# Lattice parameter a and Fermi velocity for a set of crystals with the Heusler structure

For 13 crystals with the Heusler structure, the lattice parameter a and Fermi velocity were calculated with LDA, using SIESTA. The values are collected below.

```
crystal  a (Å)  mean Fermi velocity (×10⁵ m/s)
LiNi2Sn   5.87                             5.5
MnNi2Sn   5.89                             4.2
TiFe2Sn   5.93                             1.9
LiAl2Pd   6.00                            10.9
AlRu2W    6.04                             2.5
Cu2PdSn   6.09                            10.1
FeRu2Sn   6.12                             3.1
LiPt2Sn   6.25                             8.0
ScAlPd2   6.25                             6.4
Ta2OsW    6.32                             5.2
LiSc2Ir   6.38                             4.2
Sc2ZnGa   6.50                             3.0
ScInAg2   6.60                             6.3
```

The lattice parameter a ranges from 5.87 Å for LiNi2Sn up to 6.60 Å for ScInAg2. There is no clear connection here between the lattice parameter a and the Fermi velocity. Split by whether they contain scandium, the crystals give mean lattice parameters a of 6.43 Å (the 4 that do) and 6.06 Å (the rest).